We report the transverse speed of sound, bulk modulus and elastic constant C13 of 12 crystals of three elements, calculated at the PET-MAD-S 1.6 level with UPET 0.3.1.

\begin{tabular}{lrrrr}
\hline
crystal & structure & transverse speed of sound (km/s) & bulk modulus (GPa) & C13 (GPa) \\
\hline
HfNbC2 & P-6m2 & 3.5 & 227.8 & 161.0 \\
Ga2InN3 & I-4m2 & 3.6 & 170.3 & 136.5 \\
HfVN2 & P-6m2 & 4.2 & 276.6 & 117.9 \\
TiAl2Cu & P4/mmm & 3.8 & 118.3 & 100.4 \\
Y2AlN3 & P-3m1 & 4.0 & 177.0 & 89.8 \\
Ti3Nb2Al3 & P6\_3/mcm & 3.4 & 116.5 & 68.4 \\
Zr2AlSb3 & P-4m2 & 2.7 & 84.6 & 51.0 \\
AgAuSn2 & P-3m1 & 1.5 & 64.4 & 40.5 \\
GePb6C5 & R3 & 2.1 & 70.5 & 32.2 \\
Sr2HfSe4 & I4/mmm & 2.2 & 53.4 & 30.5 \\
Ga7Sb5As2 & R3m & 2.5 & 53.0 & 25.2 \\
Sn4SeS7 & R3m & 2.5 & 45.7 & 22.2 \\
\hline
\end{tabular}

The transverse speed of sound and the bulk modulus broadly rise together: where the transverse speed of sound is higher, the bulk modulus is mostly higher. The trend does not hold for Sn4SeS7 and AgAuSn2. Although Sn4SeS7 has the higher transverse speed of sound (2.5 km/s versus 1.5 km/s), its bulk modulus of 45.7 GPa is lower than the 64.4 GPa of AgAuSn2.